## Results for crystals that contain molybdenum: formation energy and density

This table holds formation energy and density of 14 crystals that contain molybdenum, all worked out by calculation in the unnamed code with PBEsol.

| crystal | structure | formation energy (eV/atom) | density (g/cm³) |
|---|---|---|---|
| CsLiMoO4 | F-43m | -2.1924 | 3.35 |
| W3MoS12 | P4 | -0.3640 | 4.46 |
| TiVMo2O8 | P-1 | -2.3153 | 5.54 |
| Sr2TiMoO6 | I4/m | -2.8836 | 5.72 |
| ZnMoO4 | P2/c | -1.8467 | 5.77 |
| NbMoSi4 | C2/m | -0.5789 | 6.01 |
| Zr2Mo2SiC3 | P6_3mc | -0.5399 | 7.23 |
| TiMoGe | P3m1 | -0.0506 | 7.43 |
| ZrTaWMoSi8 | P2 | -0.4898 | 7.52 |
| TiNb2Co7Mo3 | R3m | -0.1710 | 9.47 |
| Co2Mo | cubic Laves | -0.0047 | 10.18 |
| Pd7RhMo | Fmm2 | -0.1080 | 12.06 |
| WMoGe | R3m | 0.2454 | 12.52 |
| CuIrMo2 | P4mm | 0.1564 | 13.13 |

Crystals with a higher formation energy mostly have a higher density as well. W3MoS12 goes against this. Its formation energy is higher than that of ZnMoO4 (-0.3640 eV/atom against -1.8467 eV/atom), yet its density is lower (4.46 g/cm³ against 5.77 g/cm³). Likewise for CsLiMoO4 and Sr2TiMoO6. The formation energy of CsLiMoO4 is higher (-2.1924 eV/atom against -2.8836 eV/atom), but its density is lower (3.35 g/cm³ against 5.72 g/cm³). The lowest density is that of CsLiMoO4, 3.35 g/cm³. The highest is that of CuIrMo2, 13.13 g/cm³. Among the crystals, the 4 that contain oxygen average 5.09 g/cm³ in density. The others average 9.00 g/cm³.